Crystals that contain cobalt compared by minimum optical phonon frequency, elastic constant C12 and Young's modulus

The table below lists the minimum optical phonon frequency, elastic constant C12 and Young's modulus of 14 crystals that contain cobalt, all calculated with MACE-MPA-0 in MACE 0.3.16.

```
crystal     structure  min. optical phonon at Γ (cm⁻¹)  C12 (GPa)  Young's modulus (GPa)
Co3PtGeS2        R-3m                           -91.28       82.1                   99.1
CoPt2RuSi8       P4mm                            31.43      111.8                   44.3
Ce2CoO4        I4/mmm                            50.84       51.6                  127.0
Fe5Co2Ni3      P4/mmm                            58.43       56.8                  154.7
Ti3Co7Mo3         R3m                            71.50      153.7                  176.7
Co7SiGe          P3m1                            92.57      182.6                  163.8
TiAlCoAg         P4mm                            95.32       87.6                  139.8
Co3PtSi4           R3                           102.44      174.7                  212.3
Fe4Co3Ni        Im-3m                           116.36      170.1                  230.3
Fe3Co2Pd        P-3m1                           126.20      142.5                  181.1
MnCoP           P-62m                           130.70       60.5                  242.9
TaAlCoRu         P4mm                           132.35      175.5                  252.7
TiGaCo2        P4/mmm                           147.01       97.5                  193.9
Al3FeCo4       P4/mmm                           166.19      132.8                  268.2
```

Of the crystals in the table, Al3FeCo4 has the highest minimum optical phonon frequency, 166.19 cm⁻¹, and Co3PtGeS2 has the lowest, -91.28 cm⁻¹. Compare the minimum optical phonon frequency with the Young's modulus: where one is higher, the other is usually higher too.

The tendency does not hold for TiAlCoAg and Ti3Co7Mo3. The minimum optical phonon frequency of TiAlCoAg is higher, 95.32 cm⁻¹ against 71.50 cm⁻¹, but its Young's modulus, 139.8 GPa, is lower than that of Ti3Co7Mo3, 176.7 GPa. Averaged over the 3 crystals that contain platinum, the minimum optical phonon frequency is 14.20 cm⁻¹. For the remaining crystals the average is 107.95 cm⁻¹. Look for negative entries in the phonon table. By convention these are imaginary frequencies, and an imaginary frequency tells us that the structure is not stable as given. Keep in mind that these calculations say nothing about whether every one of these crystals can actually be made. Some are known only from calculations.